Calculated density of states near the Fermi level and formation energy of crystals of space group P4/mmm that contain bismuth

Using SIESTA 5.4.2 with LDA, we computed density of states near the Fermi level and formation energy for 9 crystals of space group P4/mmm that contain bismuth. The values follow.

<table>
<tr><th>crystal</th><th>DOS within 0.2 eV of the Fermi level (states/eV per atom)</th><th>formation energy (eV/atom)</th></tr>
<tr><td>MgZn3Bi2S</td><td>0.3</td><td>0.24</td></tr>
<tr><td>InTlBi2</td><td>0.5</td><td>0.03</td></tr>
<tr><td>Tl2BiSb</td><td>0.5</td><td>0.03</td></tr>
<tr><td>CsZn4Bi2As</td><td>0.2</td><td>-0.02</td></tr>
<tr><td>ZrZn4Bi2P2</td><td>0.3</td><td>-0.02</td></tr>
<tr><td>LiBi</td><td>0.3</td><td>-0.43</td></tr>
<tr><td>Ca2TaBiO6</td><td>0.1</td><td>-2.51</td></tr>
<tr><td>Sr2TaBiO6</td><td>0.1</td><td>-2.70</td></tr>
<tr><td>Ba2TaBiO6</td><td>0.1</td><td>-2.82</td></tr>
</table>

Crystals whose density of states near the Fermi level is higher tend to have a higher formation energy as well. One case against the tendency is InTlBi2 versus MgZn3Bi2S: density of states near the Fermi level 0.5 states/eV per atom against 0.3 states/eV per atom, but formation energy 0.03 eV/atom against 0.24 eV/atom, so the formation energy of InTlBi2 is lower. Down the group, the formation energy falls at each step: Ca2TaBiO6 -2.51 eV/atom, Sr2TaBiO6 -2.70 eV/atom, Ba2TaBiO6 -2.82 eV/atom. The highest formation energy belongs to MgZn3Bi2S (0.24 eV/atom), the lowest to Ba2TaBiO6 (-2.82 eV/atom). Mean formation energy: -2.68 eV/atom for the 3 crystals that contain tantalum, -0.03 eV/atom for the others.